Table of volume per atom and shear modulus for crystals that contain lanthanum

Calculations with MACE-MPA-0 in MACE gave the volume per atom and shear modulus of 10 crystals that contain lanthanum, which the table reports.

| crystal | structure | volume per atom (Å³) | shear modulus (GPa) |
|---|---|---|---|
| SrLaSi4 | P2/c | 22.03 | 33.9 |
| La2Al8Fe | P4/mmm | 19.74 | 59.1 |
| La3In | Cu3Au type | 32.69 | 22.4 |
| La2AgAu4Sn | R-3m | 23.61 | 10.9 |
| CaLa2ZrO6 | P2_1/c | 14.90 | 57.2 |
| LaTaTe4 | Cmc2_1 | 32.34 | 15.4 |
| KLaZrO4 | P4/nmm | 16.54 | 41.9 |
| NaLaZr2O6 | Cmmm | 13.94 | 81.5 |
| La2TiFeO6 | Amm2 | 20.81 | 14.4 |
| LaSc2N3 | P-3m1 | 13.58 | 106.7 |

Of all entries, LaSc2N3 has the highest shear modulus (106.7 GPa) and La2AgAu4Sn the lowest shear modulus (10.9 GPa). Crystals with a larger volume per atom tend to have a lower shear modulus. Compared with La2AgAu4Sn, La3In has a larger volume per atom (32.69 Å³ against 23.61 Å³) but a shear modulus that is higher (22.4 GPa against 10.9 GPa). This pair runs against the tendency.